Table of volume per atom, density and formation energy for crystals that contain boron

I calculated volume per atom, density and formation energy for 12 crystals that contain boron with PBEsol, using the unnamed plane-wave code. The results are collected in the table below.

```
crystal            volume per atom (Å³)  density (g/cm³)  formation energy (eV/atom)
Pt2B (Pnnm)                       12.87           17.245                      -0.254
Co4B3 (C2/c)                       8.03            7.920                      -0.337
V4In2BO (P-3m1)                   13.55            7.052                      -0.554
TiMn2B6 (R-3m)                     7.70            5.334                      -0.546
Ti4BN3 (Pm-3m)                     9.66            5.251                      -1.603
In4B2As3P3 (P1)                   21.16            5.222                      -0.042
Ge2BC2 (I4/mmm)                   11.92            5.018                       0.908
LaBC (I4mm)                       17.97            4.982                       0.214
Al2In2BAs5 (R3m)                  23.04            4.821                      -0.067
AlBSbAs (P1)                      20.48            4.753                       0.145
Al2GaInBAs5 (R3m)                 21.96            4.718                      -0.116
GaB2P3 (P3m1)                     14.14            3.607                      -0.201
```

- The largest value of volume per atom in this set, 23.04 Å³, is that of Al2In2BAs5. The smallest, 7.70 Å³, is that of TiMn2B6.
- On the whole, a higher density goes with a smaller volume per atom in this table.
- An exception is Pt2B: its density (17.245 g/cm³) is higher than that of TiMn2B6 (5.334 g/cm³), yet its volume per atom (12.87 Å³) is larger than that of TiMn2B6 (7.70 Å³).
- The higher density of Pt2B compared with TiMn2B6 comes from its heavier atoms alone (133.66 u against 24.73 u on average). Density equals mean atomic mass over volume per atom, and here the mass difference outweighs the larger volume per atom of Pt2B.
- A pair with similar density but distinct volume per atom is Ti4BN3 (5.251 g/cm³, 9.66 Å³) and In4B2As3P3 (5.222 g/cm³, 21.16 Å³).

Calculations of this kind say nothing about whether each of these crystals can be made, and some exist only on paper.